**Crystals that contain tin compared by density and mean nearest-neighbour distance**

Values of density and mean nearest-neighbour distance were computed with PBEsol in VASP 6.6.1 for 9 crystals that contain tin. They are listed below. The mean atomic mass given in the table is obtained from the formula, not from the calculations.

<table>
<tr><th>crystal</th><th>mean atomic mass (u)</th><th>density (g/cm³)</th><th>mean nearest-neighbour distance (Å)</th></tr>
<tr><td>Cs2SnPbBrCl5 (P4/mmm)</td><td>84.9</td><td>3.985</td><td>3.0146</td></tr>
<tr><td>InAgSn (I4mm)</td><td>113.8</td><td>8.483</td><td>2.9947</td></tr>
<tr><td>SnBi2Se4 (Fmmm)</td><td>121.8</td><td>7.150</td><td>2.8992</td></tr>
<tr><td>InAu2Sn2Sb (P-4m2)</td><td>144.7</td><td>9.724</td><td>2.8790</td></tr>
<tr><td>Cu2Au2SnSb (I4mm)</td><td>126.9</td><td>11.701</td><td>2.6683</td></tr>
<tr><td>ZnCuAgSnTe4 (Ama2)</td><td>108.2</td><td>6.087</td><td>2.5981</td></tr>
<tr><td>Zn2GeSnAs4 (I-42m)</td><td>77.7</td><td>5.447</td><td>2.4613</td></tr>
<tr><td>ZnIn2SnP4 (Amm2)</td><td>67.2</td><td>4.680</td><td>2.4444</td></tr>
<tr><td>HfSiGeSnO8 (I-4m2)</td><td>43.8</td><td>6.553</td><td>1.7615</td></tr>
</table>

The density is highest for Cu2Au2SnSb (11.701 g/cm³) and lowest for Cs2SnPbBrCl5 (3.985 g/cm³). There is a tendency for the mean atomic mass to be higher in crystals whose density is higher. HfSiGeSnO8 has a higher density than Cs2SnPbBrCl5 (6.553 g/cm³ against 3.985 g/cm³), but its mean atomic mass is lower (43.8 u against 84.9 u). Although the atoms of Cs2SnPbBrCl5 are heavier on average, Cs2SnPbBrCl5 is less dense than HfSiGeSnO8. This is because its volume per atom, 35.373 Å³, is larger than that of HfSiGeSnO8, 11.106 Å³, by a greater factor. The 3 crystals that contain zinc have a mean density of 5.405 g/cm³. For the others, the mean is 7.933 g/cm³.